**Density of states near the Fermi level and formation energy of crystals that contain niobium**

In this exercise we look at 16 crystals that contain niobium. Their density of states near the Fermi level and formation energy were calculated with PBE, using Quantum ESPRESSO, and are listed in the table.

| crystal | structure | DOS within 0.2 eV of the Fermi level (states/eV per atom) | formation energy (eV/atom) |
|---|---|---|---|
| NbMo4 | Fmmm | 0.54 | −0.05 |
| TiNbInC | P-6m2 | 0.37 | −0.62 |
| ZrNb2CN2 | Immm | 0.39 | −1.10 |
| Li2NbZnO4 | P-6m2 | 0.06 | −2.02 |
| NbW3 | Cu3Au type | 1.45 | 0.49 |
| ZrNbZn2 | Amm2 | 1.12 | −0.08 |
| TaNb2WSi4 | R3m | 0.51 | 0.01 |
| TaNb2N3 | Immm | 0.46 | −0.96 |
| NbCrN2 | P-6m2 | 0.59 | −0.69 |
| Nb2Mo2CN3 | P3m1 | 0.34 | −0.62 |
| NbCu2 | P6_422 | 0.68 | 0.21 |
| NbWMo | Fmm2 | 0.50 | −0.06 |
| La2TaNbN4 | P-6m2 | 0.15 | −1.18 |
| NbVZn6 | P4/mmm | 0.44 | −0.10 |
| NbW4 | R-3m | 0.41 | −0.06 |
| Nb2Ru3N5 | R-3m | 0.68 | 0.05 |

NbW3 has the highest density of states near the Fermi level in the table, 1.45 states/eV per atom, and Li2NbZnO4 the lowest, 0.06 states/eV per atom. In most cases, a crystal with a higher density of states near the Fermi level also has a higher formation energy. Against this tendency, NbCrN2 has a higher density of states near the Fermi level than NbW4 (0.59 states/eV per atom against 0.41 states/eV per atom) and still a lower formation energy (−0.69 eV/atom against −0.06 eV/atom).